Listed are 11 films with (001) faces and their density of states near the Fermi level and work function. The calculations used PBEsol and were carried out in VASP.

| crystal | crystal structure | film | DOS within 0.2 eV of the Fermi level (states/eV per atom) | work function (eV) |
|---|---|---|---|---|
| Mn2Co(001) | Fmmm | 6.0 Å | 2.2 | 5.1 |
| TaAg(001) | P4/nmm | 18.1 Å | 1.1 | 4.7 |
| TaGe2(001) | Fddd | 8.9 Å | 0.8 | 4.5 |
| TiAl4Mo(001) | C2/m | 6.0 Å | 0.7 | 4.2 |
| TaW2(001) | – | 14 Å, W at the surface | 0.6 | 4.9 |
| Al(001) | fcc | 10.0 Å | 0.5 | 4.3 |
| YSe(001) | rock salt | 14.2 Å | 0.4 | 2.8 |
| Ge3Sn4(001) | C2/m | 6.1 Å | 0.4 | 4.1 |
| AlAu(001) | Pnma | 6.3 Å | 0.3 | 4.2 |
| LuS(001) | rock salt | 8.0 Å | 0.3 | 2.5 |
| YP(001) | rock salt | 16.8 Å | 0.1 | 4.2 |

The work function mostly follows the density of states near the Fermi level. A higher density of states near the Fermi level usually comes with a larger work function. Not every crystal fits. YSe(001) has the higher density of states near the Fermi level (0.4 states/eV per atom, against 0.1 states/eV per atom for YP(001)) but the smaller work function (2.8 eV, against 4.2 eV). Likewise, TaGe2(001) has a higher density of states near the Fermi level than TaW2(001) (0.8 states/eV per atom against 0.6 states/eV per atom), while its work function is smaller (4.5 eV against 4.9 eV).